Table of densities for crystals of the CsCl type

This table gives densities for 9 crystals of the CsCl type. Calculations done in the unnamed plane-wave code at the revPBE level. Mean atomic mass is not a calculated result. It follows from the formula.

| crystal | mean atomic mass (u) | density (g/cm³) |
|---|---|---|
| SnTe | 123.2 | 6.88 |
| HfPd | 142.5 | 12.58 |
| YHg | 144.7 | 9.07 |
| AlRu | 64.0 | 7.74 |
| TiNi | 53.3 | 6.37 |
| YRh | 95.9 | 7.71 |
| PbSe | 143.1 | 8.54 |
| TaRu | 141.0 | 14.47 |
| NaCl | 29.2 | 2.11 |

Most crystals here follow one pattern. The higher the mean atomic mass, the higher the density. A few break it. One case that does not fit: SnTe against AlRu. The mean atomic mass of SnTe is higher (123.2 u against 64.0 u). Its density is lower (6.88 g/cm³ against 7.74 g/cm³). SnTe is the less dense one. Its atoms are heavier than those of AlRu. But its volume per atom is 29.7 Å³, against 13.7 Å³. Since density is mass over volume per atom, the extra room decides it. A further exception is YHg versus TaRu. YHg has mean atomic mass 144.7 u and density 9.07 g/cm³. TaRu has mean atomic mass 141.0 u and density 14.47 g/cm³. The higher mean atomic mass goes with the lower density here too. Density of YHg is lower than that of TaRu. This is despite its heavier atoms. The reason is the volume per atom: 26.5 Å³ for YHg, 16.2 Å³ for TaRu. Density is mean atomic mass divided by that volume. The density of TaRu is the highest here, 14.47 g/cm³. That of NaCl is the lowest, 2.11 g/cm³.